Table of density, Young's modulus and formation energy for crystals that contain niobium

This table holds calculated density, Young's modulus and formation energy for 6 crystals that contain niobium. The method is PET-OMAD-S, the program UPET.

| crystal | density (g/cm³) | Young's modulus (GPa) | formation energy (eV/atom) |
|---|---|---|---|
| Hf2TaNbC4 (I4/mmm) | 12.206 | 407.0 | −0.87 |
| TaNbGa6 (C2/m) | 9.315 | 166.7 | −0.29 |
| NbBiAs2I2 (Imm2) | 6.305 | 26.1 | −0.19 |
| TiNbMo2 (F-43m) | 8.759 | 126.0 | −0.09 |
| NbMo5 (Cmmm) | 10.125 | 229.0 | −0.05 |
| TaNb3Bi4 (Pmm2) | 11.987 | 113.0 | 0.29 |

In most cases, the crystals with the higher density also have the higher Young's modulus. Against this tendency, TaNb3Bi4 has a higher density than TaNbGa6 (11.987 g/cm³ against 9.315 g/cm³) and yet a lower Young's modulus (113.0 GPa against 166.7 GPa). The highest Young's modulus in the table belongs to Hf2TaNbC4, 407.0 GPa, the lowest to NbBiAs2I2, 26.1 GPa.